### Calculated values for crystals of space group R3m, effective hole mass and formation energy

This memo covers 13 crystals of space group R3m. Their effective hole mass and formation energy come from PBE calculations run in Quantum ESPRESSO and are given in the table that follows.

| crystal | hole mass (mₑ) | formation energy (eV/atom) |
|---|---|---|
| Sc4In3N7 | 0.43 | -0.946 |
| Al4Ga3As7 | 0.15 | -0.429 |
| Zn3Ga2O6 | 0.93 | -1.566 |
| CaTiO3 | 1.31 | -3.101 |
| Al5In2As5P2 | 0.20 | -0.418 |
| Al8P7N | 0.43 | -0.597 |
| Ge4Te3Se | 0.09 | -0.118 |
| KLiTa2O6 | 1.62 | -2.639 |
| SrCaTeS | 0.42 | -1.883 |
| GaAlP2 | 0.26 | -0.531 |
| Cs2HfI3Cl3 | 0.89 | -1.735 |
| Al2Ga5As5P2 | 0.14 | -0.408 |
| Si7SnC8 | 0.62 | -0.061 |

In most rows, a larger effective hole mass is paired with a lower formation energy. Treat this as a tendency, not a rule. When Si7SnC8 and Al4Ga3As7 are compared, the tendency is reversed: Si7SnC8 has the larger effective hole mass, 0.62 mₑ against 0.15 mₑ, yet its formation energy is higher, -0.061 eV/atom against -0.429 eV/atom. Of the crystals listed, Si7SnC8 has the highest formation energy (-0.061 eV/atom) and CaTiO3 has the lowest formation energy (-3.101 eV/atom).